# Films that contain scandium and their calculated band gap, surface energy and ionisation energy

The following table covers 10 films that contain scandium. Their band gap, surface energy and ionisation energy are not measured values but results of PBEsol calculations that I carried out with SIESTA.

```
crystal        crystal structure    film  band gap (eV)  surface energy (J/m²)  ionisation energy (eV)
Sc3In2N5(100)               C2/m  18.6 Å           0.37                    3.1                     3.7
Sc3AlN4(010)              P2_1/m   7.7 Å           0.43                    3.1                     3.1
ScGaN2(11-20)               P3m1  10.1 Å           2.02                    1.5                     4.1
ScPdSb(110)         half-Heusler   4.4 Å           0.59                    1.4                     3.9
LaScO3(001)                 Pnma   8.5 Å           3.54                    1.3                     5.6
ScAlN2(110)               P4/mmm  12.9 Å           1.13                    1.3                     3.5
Sc2GaN3(110)              I4/mmm   8.8 Å           1.04                    1.2                     3.7
Sc2O3(10-11)                R-3c   6.6 Å           4.45                    1.1                     7.7
ScGaO3(10-10)           P6_3/mmc  11.4 Å           1.41                    1.0                     4.7
Ba3Sc2O6(101)             I4/mmm   8.1 Å           2.83                    0.8                     3.9
```

A higher ionisation energy usually goes together with a larger band gap in this table. The tendency does not hold for ScPdSb(110) and ScAlN2(110). The ionisation energy is 3.9 eV for ScPdSb(110) and 3.5 eV for ScAlN2(110), so it is higher for ScPdSb(110), whereas the band gap of ScPdSb(110) (0.59 eV) is smaller than that of ScAlN2(110) (1.13 eV). The mean ionisation energy is 5.5 eV for the 4 crystals that contain oxygen and 3.7 eV for the others. The ionisation energy is highest for Sc2O3(10-11) and lowest for Sc3AlN4(010), with values of 7.7 eV and 3.1 eV.